Density, maximum atomic spin moment and volume per atom for a set of crystals that contain lithium

Below, 14 crystals that contain lithium are listed together with their density, maximum atomic spin moment and volume per atom. All values were obtained from calculations with PBEsol in the unnamed code. Calculations of this kind do not show whether all of these crystals can be made, and some of them exist only on paper.

```
crystal             density (g/cm³)  max. spin moment of an atom (μB)  volume per atom (Å³)
LiTiCo6C2 (P4/mmm)              7.1                               0.4                 10.06
LiErSe2 (R-3m)                  6.3                               2.7                 21.89
Li2FeCoO4 (R-3m)                5.1                               0.9                  7.91
LiTiTe2 (P-3m1)                 5.8                               0.4                 22.29
LiMn4AlSe8 (F-43m)              5.2                               3.3                 20.18
Li2MnN2 (P-3m1)                 3.9                               2.5                  8.20
LiNbVO4 (P4_322)                4.7                               1.8                 10.92
LiTi (CsCl type)                2.9                               0.2                 15.46
LiNiP2O7 (C2)                   3.6                               0.8                  9.95
Li12Mn4SO11 (Amm2)              2.9                               2.9                 10.47
LiCo2O4 (Imma)                  5.0                               2.3                  8.95
LiMg6MnO8 (P4/mmm)              3.8                               3.2                  9.24
LiAlFe4Se8 (F-43m)              5.8                               0.9                 18.21
Cs2LiCoF6 (R-3m)                4.8                               3.0                 15.53
```

With 3.3 μB, the maximum atomic spin moment of LiMn4AlSe8 is the largest in the table. That of LiTi, 0.2 μB, is the smallest. In the present data, the maximum atomic spin moment and the density are not related in any evident way. Averaged over the 3 crystals that contain titanium, the maximum atomic spin moment is 0.3 μB, compared with 2.2 μB for the rest of the table.